We calculated the net spin moment per atom, longitudinal speed of sound and elastic constant C44 of 13 crystals with the Heusler structure with r2SCAN, using the unnamed code, and collected the results in the table below.

| crystal | net moment per atom (μB) | longitudinal speed of sound (km/s) | C44 (GPa) |
|---|---|---|---|
| MnCo2Si | 1.2 | 7.31 | 167 |
| AlFeCo2 | 1.3 | 7.01 | 163 |
| MnGaCo2 | 1.1 | 6.06 | 158 |
| GaFeCo2 | 1.3 | 6.22 | 154 |
| FeCo2Ge | 1.5 | 6.28 | 136 |
| FeRu2Sn | 1.1 | 5.78 | 123 |
| Al2CoPt | 0.3 | 5.61 | 121 |
| TiCo2Sn | 0.5 | 5.88 | 115 |
| MnCo2Sb | 1.5 | 5.70 | 114 |
| InFeCo2 | 1.4 | 5.37 | 105 |
| TiAl2Pt | 0.6 | 5.51 | 92 |
| Ti2VPt | 0.2 | 5.26 | 70 |
| ErYCu2 | 0.7 | 3.98 | 39 |

The elastic constant C44 ranged from 39 GPa for ErYCu2 to 167 GPa for MnCo2Si. The data showed a general tendency for the longitudinal speed of sound to be higher where the elastic constant C44 was higher. One deviation concerned MnGaCo2 and FeCo2Ge. Although MnGaCo2 had the higher elastic constant C44, with 158 GPa against 136 GPa, its longitudinal speed of sound (6.06 km/s) was lower than that of FeCo2Ge (6.28 km/s).